The maximum zone-centre phonon frequency without LO shift and lattice parameter c of 13 crystals of the CdI2 type in this table come from LDA calculations in CP2K 2026.2.

```
crystal	max. phonon at Γ, no LO shift (cm⁻¹)	c (Å)
Al2Ga	269.37	6.92
MnI2	192.60	6.62
SiTe2	308.03	6.62
ZrTe2	223.03	6.57
TiTe2	277.43	6.42
VSe2	364.93	6.00
ZrSe2	255.58	6.00
Al2Co	356.33	5.99
Al2Ni	371.59	5.97
TiSe2	314.82	5.84
SnS2	337.69	5.61
TiS2	393.09	5.44
CaSi2	437.99	4.80
```

Maximum zone-centre phonon frequency without LO shift ranges from 192.60 cm⁻¹ for MnI2 to 437.99 cm⁻¹ for CaSi2. A lower maximum zone-centre phonon frequency without LO shift is mostly found in crystals whose lattice parameter c is larger. Compare SiTe2 and ZrSe2: the lattice parameter c is larger for SiTe2 (6.62 Å, against 6.00 Å), but the maximum zone-centre phonon frequency without LO shift is higher (308.03 cm⁻¹, against 255.58 cm⁻¹). TiS2 393.09 cm⁻¹, TiSe2 314.82 cm⁻¹, TiTe2 277.43 cm⁻¹: only one element changes, down the group, and the maximum zone-centre phonon frequency without LO shift drops with each step.